## Calculated formation energy and mean nearest-neighbour distance for crystals that contain niobium

The following formation energy and mean nearest-neighbour distance of 12 crystals that contain niobium were calculated with UPET at the PET-MAD-S 1.6 level.

```
crystal             formation energy (eV/atom)  mean nearest-neighbour distance (Å)
Nb3Ga3N8 (Pm)                          −0.7617                                1.927
Zr3NbB8 (P6/mmm)                       −1.0085                                2.045
TiNbC2 (R-3m)                          −0.8959                                2.194
ZrNb3C4 (Pmmm)                         −0.7830                                2.250
ZrNb2C3 (Immm)                         −0.8143                                2.252
Ta3Nb2Si2C3 (Imm2)                     −0.2633                                2.277
TiNbSiC (R3m)                          −0.6971                                2.280
NbSe4 (P4/mcc)                         −0.6070                                2.560
NbW3Si6Ge2 (Cm)                        −0.2347                                2.612
Zr2TiNbSi4 (Pmmm)                      −0.4587                                2.637
ZrNbGe4 (F222)                         −0.4349                                2.682
HfNb (Cm)                               0.0710                                2.858
```

In general, the formation energy is higher where the mean nearest-neighbour distance is larger. The tendency does not hold for TiNbC2 and Nb3Ga3N8. With a larger mean nearest-neighbour distance (2.194 Å against 1.927 Å), TiNbC2 still has a lower formation energy (−0.8959 eV/atom against −0.7617 eV/atom). Similar mean nearest-neighbour distances (2.250 Å for ZrNb3C4, 2.277 Å for Ta3Nb2Si2C3) come here with clearly different formation energies, −0.7830 eV/atom and −0.2633 eV/atom.